We calculated the electron affinity, band gap, ionisation energy and mean nearest-neighbour distance of 14 single layers with SCAN, using GPAW 26.7.0. The table shows the results.

\begin{tabular}{lrrrr}
\hline
crystal & electron affinity (eV) & band gap (eV) & ionisation energy (eV) & mean nearest-neighbour distance (Å) \\
\hline
GaTe & 3.73 & 1.74 & 5.5 & 2.5453 \\
InCuTe2 & 3.86 & 0.95 & 4.8 & 2.7758 \\
CuI & 2.45 & 2.51 & 5.0 & 2.5688 \\
InSe & 4.26 & 1.94 & 6.2 & 2.6421 \\
GaSe & 3.60 & 2.44 & 6.0 & 2.4487 \\
ZnAl2S4 & 3.35 & 1.98 & 5.3 & 2.2541 \\
PtS2 & 4.50 & 2.19 & 6.7 & 2.3764 \\
AlS & 3.91 & 2.44 & 6.3 & 2.3133 \\
InCuSe2 & 4.04 & 1.39 & 5.4 & 2.6034 \\
ZnAl2Se4 & 3.34 & 1.59 & 4.9 & 2.3902 \\
GaS & 3.61 & 2.85 & 6.5 & 2.3432 \\
HfSe2 & 4.92 & 0.97 & 5.9 & 2.6640 \\
SnSe2 & 5.24 & 1.09 & 6.3 & 2.7119 \\
InTe & 3.75 & 1.87 & 5.6 & 2.7955 \\
\hline
\end{tabular}

The band gap ranges from 0.95 eV for InCuTe2 to 2.85 eV for GaS. As a tendency, the mean nearest-neighbour distance decreases as the band gap increases, so crystals with a larger band gap mostly show a smaller mean nearest-neighbour distance.

CuI goes against this tendency: its band gap is larger than that of ZnAl2S4 (2.51 eV against 1.98 eV), yet its mean nearest-neighbour distance is larger (2.5688 Å against 2.2541 Å). Another exception is found for InSe. With 1.94 eV, its band gap is larger than the 1.59 eV of ZnAl2Se4, but its mean nearest-neighbour distance (2.6421 Å) is larger than that of ZnAl2Se4 (2.3902 Å). For the 4 crystals that contain sulfur, the mean band gap comes to 2.37 eV. The remaining crystals have a mean of 1.65 eV.